Table of mean nearest-neighbour distance and minimum direct gap for films with (001) faces

The table lists mean nearest-neighbour distance and minimum direct gap for 11 films with (001) faces, calculated with r2SCAN in the unnamed plane-wave code.

```
crystal	crystal structure	film	mean nearest-neighbour distance (Å)	minimum direct gap (eV)
ScN(001)	rock salt	15.8 Å	2.21	0.3
Sr2NF(001)	Fd-3m	5.3 Å	2.48	0.9
Li9Bi2Sb(001)	Immm	21.0 Å	2.80	1.0
TiO2(001)	I4_1/amd	7.2 Å	1.93	2.3
ZrSeO(001)	P2_13	5.8 Å	2.16	2.2
ScVO4(001)	I4_1/a	5.3 Å	1.77	3.3
WPbO4(001)	I4_1/a	14.9 Å	1.91	3.7
PbS(001)	rock salt	9.0 Å	2.88	1.3
HfTiO4(001)	P2/c	10.3 Å	1.94	2.6
LuGaO3(001)	C2/m	11.9 Å	1.90	2.2
ZrO2(001)	Pnma	4.8 Å	2.00	3.9
```

Crystals with a larger mean nearest-neighbour distance tend to have a smaller minimum direct gap. Against the trend, ZrO2(001), although its mean nearest-neighbour distance (2.00 Å) is larger than that of LuGaO3(001) (1.90 Å), has a minimum direct gap of 3.9 eV, which is larger than the 2.2 eV of LuGaO3(001). Although WPbO4(001) and LuGaO3(001) are close in mean nearest-neighbour distance, at 1.91 Å and 1.90 Å, they differ clearly in minimum direct gap, at 3.7 eV and 2.2 eV.